## Elastic constant C13, elastic constant C44 and Poisson's ratio for a set of crystals that contain arsenic

The following table summarises the elastic constant C13, elastic constant C44 and Poisson's ratio of 8 crystals that contain arsenic, each calculated with MACE-MPA-0 as implemented in MACE.

<table>
<tr><th>crystal</th><th>structure</th><th>C13 (GPa)</th><th>C44 (GPa)</th><th>Poisson's ratio</th></tr>
<tr><td>LaFe2As2</td><td>I4/mmm</td><td>106.4</td><td>45.40</td><td>0.3421</td></tr>
<tr><td>In4As3P</td><td>I-42m</td><td>48.7</td><td>33.35</td><td>0.3237</td></tr>
<tr><td>Ga5As4P</td><td>R3m</td><td>36.9</td><td>32.21</td><td>0.2750</td></tr>
<tr><td>AlGa3SbAs3</td><td>P3m1</td><td>29.7</td><td>23.43</td><td>0.2899</td></tr>
<tr><td>SrNiWAs2</td><td>I-4m2</td><td>55.4</td><td>17.58</td><td>0.3531</td></tr>
<tr><td>In6SbAs5</td><td>P3m1</td><td>30.5</td><td>16.32</td><td>0.3282</td></tr>
<tr><td>LiCrAsI</td><td>P3m1</td><td>20.1</td><td>11.05</td><td>0.3070</td></tr>
<tr><td>RbLuAsI</td><td>R3m</td><td>9.2</td><td>3.19</td><td>0.3212</td></tr>
</table>

Looking down the table, one sees that the elastic constant C13 mostly follows the elastic constant C44: crystals with a higher elastic constant C44 usually have a higher elastic constant C13. Ga5As4P is an exception to this trend: its elastic constant C44 is higher than that of SrNiWAs2 (32.21 GPa against 17.58 GPa), yet its elastic constant C13 is lower (36.9 GPa against 55.4 GPa). The elastic constant C44 is highest for LaFe2As2 (45.40 GPa) and lowest for RbLuAsI (3.19 GPa).